Data on crystals of three elements: formation energy, mean nearest-neighbour distance and density

This table collects calculated formation energy, mean nearest-neighbour distance and density for 10 crystals of three elements, obtained with PBE as implemented in the unnamed plane-wave code.

```json
[
  {"crystal": "Ge2PbC (P-6m2)", "formation energy (eV/atom)": 0.655, "mean nearest-neighbour distance (Å)": 2.2037, "density (g/cm³)": 7.0},
  {"crystal": "Mn2NiPd (P4/mmm)", "formation energy (eV/atom)": -0.151, "mean nearest-neighbour distance (Å)": 2.5921, "density (g/cm³)": 8.6},
  {"crystal": "Bi3Sb4Cl3 (C2/m)", "formation energy (eV/atom)": -0.168, "mean nearest-neighbour distance (Å)": 2.8755, "density (g/cm³)": 6.0},
  {"crystal": "Pr3CdC (Pm-3m)", "formation energy (eV/atom)": -0.254, "mean nearest-neighbour distance (Å)": 2.7336, "density (g/cm³)": 7.1},
  {"crystal": "ScAl3C3 (P6_3/mmc)", "formation energy (eV/atom)": -0.409, "mean nearest-neighbour distance (Å)": 2.0717, "density (g/cm³)": 3.3},
  {"crystal": "Ni3PdSi4 (Pm)", "formation energy (eV/atom)": -0.493, "mean nearest-neighbour distance (Å)": 2.3210, "density (g/cm³)": 6.3},
  {"crystal": "Cd2TeSe (P3m1)", "formation energy (eV/atom)": -0.526, "mean nearest-neighbour distance (Å)": 2.7315, "density (g/cm³)": 5.4},
  {"crystal": "TaNbC2 (P4/mmm)", "formation energy (eV/atom)": -0.635, "mean nearest-neighbour distance (Å)": 2.2401, "density (g/cm³)": 11.0},
  {"crystal": "TiTaN (P4/nmm)", "formation energy (eV/atom)": -0.760, "mean nearest-neighbour distance (Å)": 2.2180, "density (g/cm³)": 10.5},
  {"crystal": "GaAlN2 (P3m1)", "formation energy (eV/atom)": -0.899, "mean nearest-neighbour distance (Å)": 1.9261, "density (g/cm³)": 4.6}
]
```

Among these crystals, the highest density belongs to TaNbC2, at 11.0 g/cm³, and the lowest to ScAl3C3, at 3.3 g/cm³. In this set of crystals, the mean nearest-neighbour distance does not follow the density in any clear way. For Ge2PbC and Pr3CdC, the density is nearly identical (7.0 g/cm³, 7.1 g/cm³), while the mean nearest-neighbour distance is 2.2037 Å and 2.7336 Å respectively.